Poisson's ratio and density of crystals of space group P6_3/mmc, calculated values

The table lists 8 crystals of space group P6_3/mmc. For each, the Poisson's ratio and density come from PET-OMat-S+D3(BJ) calculations run in UPET.

\begin{tabular}{lrr}
\hline
crystal & Poisson's ratio & density (g/cm³) \\
\hline
NaBeBi & 0.1784 & 5.7 \\
WSe2 & 0.2325 & 9.5 \\
CsHgSb & 0.2481 & 6.3 \\
WMo3S8 & 0.2481 & 5.7 \\
InS & 0.2591 & 4.6 \\
InTe & 0.2791 & 5.7 \\
InSe & 0.2809 & 5.4 \\
CsF & 0.4106 & 3.8 \\
\hline
\end{tabular}

The Poisson's ratio ranges from 0.1784 for NaBeBi to 0.4106 for CsF. As a tendency, a higher Poisson's ratio goes with a lower density. An exception is CsHgSb: its Poisson's ratio is higher than that of NaBeBi (0.2481 against 0.1784), yet its density is higher (6.3 g/cm³ against 5.7 g/cm³). Down one group, with the rest of the formula fixed, the Poisson's ratio has no consistent direction: InS 0.2591, InSe 0.2809, InTe 0.2791.